# Computed band gap, density, effective hole mass and lattice parameter a, crystals of space group Pm-3m

Below are the band gap, density, effective hole mass and lattice parameter a for 11 crystals of space group Pm-3m. All values are my own calculations, done with PBE in GPAW 26.7.0.

```
crystal   band gap (eV)  density (g/cm³)  hole mass (mₑ)  a (Å)
Na3BrO              1.9              2.8            1.47   4.61
Na3IO               2.0              3.3            1.28   4.74
CeZr3O8             2.0              6.4            1.58   5.20
Li3AgCl4            1.7              2.9            0.59   5.35
CaMg3S4             2.4              2.6            0.47   5.38
Li4Br3Cl            5.2              3.1            1.17   5.43
Ca3MgS4             1.9              2.6            0.47   5.62
Na4Br3Cl            4.3              2.9            1.11   5.95
Li8Te3O             1.5              3.3            0.64   6.10
BaSr3S4             2.4              3.7            0.55   6.17
Ba4TeSe3            1.8              4.8            0.43   6.79
```

On the whole, the effective hole mass is smaller where the lattice parameter a is larger. I note Li8Te3O against CaMg3S4 as an exception: the lattice parameter a is 6.10 Å vs. 5.38 Å, so the lattice parameter a of Li8Te3O is larger, while its effective hole mass, 0.64 mₑ, is larger than the 0.47 mₑ I get for CaMg3S4.

I see the same break in the pattern for Li4Br3Cl compared with Li3AgCl4. Li4Br3Cl has a larger lattice parameter a, 5.43 Å to 5.35 Å, while its effective hole mass (1.17 mₑ) is larger than that of Li3AgCl4 (0.59 mₑ). Similar lattice parameter a does not mean similar effective hole mass here: Li3AgCl4 (5.35 Å, 0.59 mₑ) and Li4Br3Cl (5.43 Å, 1.17 mₑ). The 4 crystals that contain oxygen have a mean effective hole mass of 1.24 mₑ, the others one of 0.68 mₑ. I get the largest effective hole mass for CeZr3O8, at 1.58 mₑ, and the smallest effective hole mass for Ba4TeSe3, at 0.43 mₑ.